### Table of crystals that contain cadmium with their density, volume per atom and formation energy

For 16 crystals that contain cadmium, the table gives the density, volume per atom and formation energy that PBE+D3 calculations in SIESTA 5.4.2 yield. Unlike the other columns, the mean atomic mass comes from the formula alone, not from the calculations.

```
crystal,structure,density (g/cm³),volume per atom (Å³),formation energy (eV/atom),mean atomic mass (u)
Cd2SnO4,Pbam,7.37,13.120,-1.53,58
Cd2Bi2BrClO4,Pm,6.67,20.467,-1.22,82
CdHgSeS,R3m,6.36,27.685,-0.47,106
Mg2CdHg3Te6,C2,6.23,33.922,-0.41,127
Cd2PbTe3,P3m1,5.76,39.122,-0.29,136
Cd2TeSe,C222,5.65,31.721,-0.47,108
CdI2,P3m1,5.61,36.164,-0.95,122
CdI2,R3m,5.60,36.194,-0.95,122
ZnCdSe2,P3m1,5.49,25.396,-0.58,84
ZnCdTeSe,R3m,5.46,29.214,-0.45,96
MgCd2O3,Cm,5.45,15.101,-1.69,50
Mg2ZnCd3O6,Cm,5.30,14.301,-1.77,46
ZnCd3P8,C222,4.20,21.422,-0.15,54
Li4Cd2SiGeO8,C2,4.06,12.305,-2.00,30
MgZnCd2S4,P222_1,3.95,23.246,-0.97,55
Na6CdCl8,Fm-3m,2.48,23.840,-1.94,36
```

Of all entries, Cd2PbTe3 has the largest volume per atom, at 39.122 Å³, and Li4Cd2SiGeO8 the smallest volume per atom, at 12.305 Å³. Crystals with a larger volume per atom mostly have a higher mean atomic mass as well. Compare Na6CdCl8 with Cd2SnO4: the volume per atom is 23.840 Å³ for Na6CdCl8 and 13.120 Å³ for Cd2SnO4, while the mean atomic mass is 36 u and 58 u. So the crystal with the larger volume per atom here has the lower mean atomic mass.

Some of these crystals exist only on paper, and calculations like these cannot show whether all of them can be made.